Point defects in crystals that contain tellurium: maximum shift of a host atom, outward shift of the neighbours and defect formation energy

Here are 7 point defects in crystals that contain tellurium, and for each one we've got the maximum shift of a host atom, outward shift of the neighbours and defect formation energy, computed with r2SCAN using VASP.

```
crystal     crystal structure                                            defect  max. shift of a host atom (Å)  mean outward shift of neighbours (Å)  defect formation energy (eV)
GeTe                rock salt                      Te vacancy, cell of 31 atoms                           0.02                                -0.025                         2.457
LiMn2InTe4              I-42m               In-on-Mn antisite, cell of 32 atoms                           0.17                                 0.172                         1.015
Sn3Te2S                 P-3m1                Te-on-S antisite, cell of 24 atoms                           0.14                                 0.139                         0.390
HgTe                 wurtzite                      Hg vacancy, cell of 35 atoms                           0.27                                -0.256                         1.525
AgInTe2                  R-3m               Te-on-In antisite, cell of 28 atoms                           0.04                                 0.043                         0.920
Cd6TeSe3S2                 Pm  S-on-Se antisite (site 3 of 3), cell of 24 atoms                           0.10                                -0.077                        -0.059
Zn6TeSe3S2               P3m1  Se-on-S antisite (site 2 of 2), cell of 36 atoms                           0.10                                 0.085                         0.154
```

The In-on-Mn antisite in LiMn2InTe4 has the largest outward shift of the neighbours here, 0.172 Å. At the other end is the Hg vacancy in HgTe, with -0.256 Å. Sorting by outward shift of the neighbours doesn't put defect formation energy in any recognisable order here.

These are neutral defects, and any atom added or removed is exchanged with its pure element.